### Minimum direct gap and effective electron mass of crystals that contain caesium

The table below lists the minimum direct gap and effective electron mass of 9 crystals that contain caesium, as calculated with PBE+D3 in CP2K. Unlike the other columns, the mean atomic mass is determined by the formula alone and was not calculated.

```
crystal                     minimum direct gap (eV)  mean atomic mass (u)  electron mass (mₑ)
Cs2ClF (R-3m)                                  4.83                 80.07               0.423
CsGeI3 (cubic perovskite)                      0.37                117.25               0.071
Cs2BaPbBr6 (P4/mmm)                            2.26                108.98               0.293
Cs2BaPbCl6 (P4/mmm)                            2.72                 82.30               0.364
Cs2AgSbBr6 (Fm-3m)                             1.94                 97.49               0.265
Cs3HI2 (P4/mmm)                                2.98                108.92               0.536
CsCdBr3 (cubic perovskite)                     1.05                 97.01               0.146
Cs2BaPbI6 (P4/mmm)                             1.76                137.18               0.216
CsCdF3 (cubic perovskite)                      4.17                 60.46               0.410
```

As a rule, those crystals whose effective electron mass is larger also have a minimum direct gap that is larger. An exception is Cs3HI2 compared with Cs2ClF. Its effective electron mass is larger: 0.536 mₑ versus 0.423 mₑ. Its minimum direct gap is smaller: 2.98 eV versus 4.83 eV. The sequence Cs2BaPbCl6 0.364 mₑ, Cs2BaPbBr6 0.293 mₑ, Cs2BaPbI6 0.216 mₑ shows the effective electron mass shrinking with each step down the group.